### A table of formation energy, density and mean nearest-neighbour distance for crystals that contain sodium

Calculations with MACE-MPA-0, carried out in MACE, give the formation energy, density and mean nearest-neighbour distance of the 15 crystals that contain sodium listed below.

| crystal | structure | formation energy (eV/atom) | density (g/cm³) | mean nearest-neighbour distance (Å) |
|---|---|---|---|---|
| NaZnN | half-Heusler | 0.25 | 4.40 | 2.3239 |
| Na3AlSeC | Ima2 | -0.16 | 2.54 | 2.4443 |
| Na4PdPtAs4 | C2/m | -0.44 | 5.05 | 2.7424 |
| NaMgSb | P4/nmm | -0.51 | 3.38 | 2.9969 |
| NaCuSe | P4/nmm | -0.60 | 4.75 | 2.7122 |
| Na3SbSe4 | I-43m | -0.75 | 3.85 | 2.7406 |
| Rb2NaSbI6 | P4/mmm | -1.10 | 3.79 | 3.2072 |
| Na2Sb2SeO3 | Imm2 | -1.21 | 4.27 | 2.2790 |
| Na2CdSe2O6 | R-3m | -1.33 | 4.01 | 1.9187 |
| Na6MgO4 | P6_3mc | -1.57 | 2.47 | 2.1967 |
| NaLi7O4 | P-43m | -1.78 | 2.05 | 2.0454 |
| Na2GeO3 | Cmc2_1 | -1.93 | 3.19 | 1.9470 |
| NaLaSn2O6 | Fm-3m | -2.16 | 6.10 | 2.2034 |
| Na2TaNbO6 | C2 | -2.65 | 4.90 | 2.0656 |
| NaTaO3 | Pnma | -2.81 | 6.88 | 2.0871 |

Of all the entries, Rb2NaSbI6 reaches the largest mean nearest-neighbour distance and Na2CdSe2O6 the smallest mean nearest-neighbour distance, at 3.2072 Å and 1.9187 Å respectively. In most cases, a crystal with a higher formation energy also has a larger mean nearest-neighbour distance.

For NaZnN and Rb2NaSbI6 the tendency does not hold. With 0.25 eV/atom, the formation energy of NaZnN is higher than the -1.10 eV/atom of Rb2NaSbI6, yet its mean nearest-neighbour distance, 2.3239 Å, is smaller than 3.2072 Å. Further, the mean nearest-neighbour distance of Na2CdSe2O6 (1.9187 Å) is smaller than that of NaLaSn2O6 (2.2034 Å), even though Na2CdSe2O6 has the higher formation energy of the two, with -1.33 eV/atom against -2.16 eV/atom.